# Properties of crystals of space group P4mm that contain iridium: bulk modulus and Young's modulus

The following entries cover 8 crystals of space group P4mm that contain iridium. Their bulk modulus and Young's modulus are calculated values, obtained with PET-MAD-S 1.6 in UPET.

| crystal | bulk modulus (GPa) | Young's modulus (GPa) |
|---|---|---|
| ZnIrRuSn | 191.7 | 228 |
| La2Ga4Pd3Ir | 102.8 | 46 |
| Au3PtIr2 | 175.5 | 131 |
| PtRhIr2 | 258.6 | 367 |
| NbPtIrRu | 239.1 | 231 |
| La2Pd3IrSi4 | 116.2 | 113 |
| TiAlIrRu | 198.8 | 286 |
| AgAu3PtIr | 145.7 | 92 |

- As a rule, though not without exceptions, the crystals whose bulk modulus is higher also have the higher Young's modulus.
- Compared with TiAlIrRu, NbPtIrRu has the higher bulk modulus (239.1 GPa against 198.8 GPa) and yet the lower Young's modulus (231 GPa against 286 GPa).
- The bulk modulus is highest for PtRhIr2 and lowest for La2Ga4Pd3Ir, the two values being 258.6 GPa and 102.8 GPa.